Results for point defects in crystals that contain cobalt: maximum atomic spin moment and change in volume per atom

Each of the 12 point defects in crystals that contain cobalt in the table has been treated with PBEsol in the unnamed code, and the maximum atomic spin moment and change in volume per atom given there are the results of these calculations.

```
crystal       crystal structure                      defect  max. spin moment of an atom (μB)  change in volume (%)
AlFeCo2                 Heusler  Mn-doped, cell of 32 atoms                               2.7                 −0.14
NbAlCo2                 Heusler  Ga-doped, cell of 32 atoms                               1.0                 −0.06
LiCo2                  P6_3/mmc                    4.17% Ni                               1.7                 −0.02
Mn3Fe3Co2                 P-4m2                    16.7% Ni                               2.6                  0.28
CoPtO2                     R-3m  Ni-doped, cell of 28 atoms                               0.9                  0.57
Co5Cu                    Pmn2_1                      10% Fe                               2.4                  0.62
TaAlCo2                 Heusler  Zr-doped, cell of 32 atoms                               1.0                  0.73
Co                          hcp  Ta-doped, cell of 36 atoms                               1.7                  1.49
Co3Ni4Cu3                  P3m1                    8.33% Pd                               1.7                  1.50
GaCo                  CsCl type  Ir-doped, cell of 32 atoms                               0.2                  1.54
Sr2CoCu2S2O2             I4/mmm  Zn-doped, cell of 36 atoms                               1.6                  1.96
FeCoNi                     I4mm  Pt-doped, cell of 27 atoms                               2.6                  2.07
```

In this set, knowing the maximum atomic spin moment of a crystal says little about its change in volume per atom.